# Oxygen vacancies: maximum shift of a host atom and outward shift of the neighbours

The table lists the maximum shift of a host atom and outward shift of the neighbours of 14 oxygen vacancies, calculated with PET-OMAD-S in UPET 0.3.1.

```
crystal	crystal structure	defect	max. shift of a host atom (Å)	mean outward shift of neighbours (Å)
ZnCdW2O8	P2	O vacancy (site 1 of 4), cell of 23 atoms	0.96	-0.248
SiGeSn2O8	Immm	O vacancy (next to 1 Ge, 1 Si and 1 Sn), cell of 23 atoms	0.74	-0.174
IrWO4	Cmmm	O vacancy (next to 2 Ir and 1 W), cell of 23 atoms	0.66	-0.442
HfTiPb2O6	P4mm	O vacancy (next to 1 Hf), cell of 29 atoms	0.53	0.236
WO3	P2_1/c	O vacancy (site 6 of 6), cell of 31 atoms	0.40	0.202
GeO2	Pbcn	O vacancy, cell of 23 atoms	0.38	-0.058
BaMo2Se2O11	Cmc2_1	O vacancy (site 2 of 6), cell of 31 atoms	0.36	0.305
Al2GaInO6	R3	O vacancy (site 2 of 2), cell of 39 atoms	0.32	-0.030
TiO2	P6_3/mmc	O vacancy (site 2 of 2), cell of 35 atoms	0.21	-0.133
IrO2	P4_2/mnm	O vacancy, cell of 23 atoms	0.17	-0.115
IrWO6	P4/mmm	O vacancy (next to 2 Ir), cell of 31 atoms	0.16	0.165
AlHO2	–	O vacancy (4-fold site), sheet, cell of 31 atoms	0.14	-0.069
CuO	P4_2/mmc	O vacancy, cell of 31 atoms	0.14	-0.137
HfO2	Pca2_1	O vacancy (3-fold site), cell of 23 atoms	0.09	-0.047
```

Of the crystals in the table, the O vacancy in ZnCdW2O8 has the largest maximum shift of a host atom at 0.96 Å, and the O vacancy in HfO2 has the smallest, at 0.09 Å. No consistent pattern links the maximum shift of a host atom to the outward shift of the neighbours in these data. Taking the 4 crystals that contain tungsten as a group, their mean maximum shift of a host atom is 0.55 Å. The remaining crystals average 0.31 Å.